Calculated band gap and electron affinity for films with (100) faces

The table lists 11 films with (100) faces. For each, it gives the band gap and electron affinity. All values were calculated with PBE in GPAW 26.7.0 with local orbitals.

```
crystal             crystal structure                     film  band gap (eV)  electron affinity (eV)
MgSiO3(100)                      C2/m                   15.6 Å          2.963                   3.577
Li3AgBrCl3(100)                  I4mm                    5.2 Å          3.175                   2.925
AlIn2AsP2(100)                   Imm2                    6.2 Å          0.717                   4.543
Cs2CdCl4(100)                  I4/mmm                   13.4 Å          2.879                   3.082
In2Se3(100)                      Imm2                    6.2 Å          1.485                   3.962
Al10Ga5Sb6As9(100)                  –  10 Å, Sb at the surface          0.406                   4.087
CaPbB4C4(100)                    I422                    8.1 Å          0.491                   4.009
ZrO2(100)                    P4_2/nmc                    3.6 Å          3.426                   2.944
InAuAsCl(100)                  Pmn2_1                    8.1 Å          0.627                   4.675
LiAg3Cl4(100)                    C2/m                    6.4 Å          2.052                   3.810
LiBeP(100)                     P4/nmm                    9.0 Å          1.620                   2.716
```

The top value of the electron affinity belongs to InAuAsCl(100): 4.675 eV. The bottom value belongs to LiBeP(100): 2.716 eV. Compare the electron affinity with the band gap. Crystals with a larger electron affinity mostly have a smaller band gap. This is a tendency, not a rule. MgSiO3(100) and LiBeP(100) break this trend. MgSiO3(100) has the larger electron affinity of the two, 3.577 eV against 2.716 eV. Yet its band gap is larger: 2.963 eV against 1.620 eV. Split the table into two groups. The 3 crystals that contain arsenic have a mean electron affinity of 4.435 eV. The rest average 3.378 eV.